# Computed band gap, energy above the bulk and layer spacing for a set of sheets that contain tungsten

For 9 sheets that contain tungsten, the band gap, energy above the bulk and layer spacing were calculated with PBE+D3(BJ) in VASP. The values are given below.

```
crystal	form	band gap (eV)	energy above the bulk (J/m²)	layer spacing (Å)
W2Mo2Te3S5	2 layers	1.202	0.501	6.8158
WPBr	2 layers	0.000	1.187	6.2329
WSe2	3 layers	1.096	0.596	6.4039
Nb2WMoS8	2 layers	0.000	0.620	5.9005
W2Mo2Se3S5	2 layers	1.153	0.571	6.2141
W3MoS8	2 layers	1.275	0.574	6.0559
WMoTe2Se2	3 layers	0.000	0.612	6.5369
WTe2	2 layers	0.000	0.591	6.8710
WMo2Se6	2 layers	1.152	0.574	6.3759
```

The layer spacing ranges from 5.9005 Å for Nb2WMoS8 to 6.8710 Å for WTe2. No clear relation between the layer spacing and the energy above the bulk is seen in this table. Similar layer spacing, different energy above the bulk: WPBr has 6.2329 Å and 1.187 J/m², W2Mo2Se3S5 has 6.2141 Å and 0.571 J/m². Split by whether they contain tellurium, the crystals give mean layer spacings of 6.7412 Å (3 crystals) and 6.1972 Å (the rest).